### Crystals of space group P31m that contain arsenic: calculated formation energy, lattice parameter a and density

This screening covered 10 crystals of space group P31m that contain arsenic. Their formation energy, lattice parameter a and density were computed with PET-MAD-S 1.6 in UPET and are collected in the table. Keep in mind that the mean atomic mass is taken from the formula and is not an output of the calculations.

| crystal | mean atomic mass (u) | formation energy (eV/atom) | a (Å) | density (g/cm³) |
|---|---|---|---|---|
| Al3Ga2InAs6 | 65.4 | −0.5044 | 7.0190 | 4.57 |
| Al2Ga3InAs6 | 69.0 | −0.4725 | 7.0151 | 4.82 |
| Al5GaAs6 | 54.5 | −0.5759 | 6.9395 | 3.95 |
| Zn6As3BrCl2 | 64.0 | −0.5434 | 7.0661 | 4.28 |
| Al6As5P | 47.3 | −0.6251 | 6.9024 | 3.48 |
| Ga5InAs6 | 76.1 | −0.4146 | 7.0120 | 5.32 |
| Ga6SbAs5 | 76.2 | −0.3879 | 7.0133 | 5.33 |
| Ga6Sb3AsP2 | 76.7 | −0.2853 | 7.1088 | 5.12 |
| In6SbAs2P3 | 87.8 | −0.3199 | 7.4096 | 5.20 |
| Al6Sb3AsP2 | 55.3 | −0.3934 | 7.1485 | 3.64 |

On the whole, the higher the formation energy, the larger the lattice parameter a. Ga5InAs6 goes against the trend when set beside Zn6As3BrCl2. Its formation energy is higher, −0.4146 eV/atom against −0.5434 eV/atom, while its lattice parameter a is smaller, 7.0120 Å against 7.0661 Å. The tendency fails for Ga6SbAs5 and Al3Ga2InAs6 as well. Although Ga6SbAs5 is the one with the higher formation energy, at −0.3879 eV/atom versus −0.5044 eV/atom, its lattice parameter a of 7.0133 Å is smaller than the 7.0190 Å of Al3Ga2InAs6. The largest lattice parameter a in the table, 7.4096 Å, is found for In6SbAs2P3. At the other end, Al6As5P has the smallest lattice parameter a, 6.9024 Å. For the other crystals the mean lattice parameter a is 6.9924 Å, whereas the 4 crystals that contain antimony average 7.1700 Å.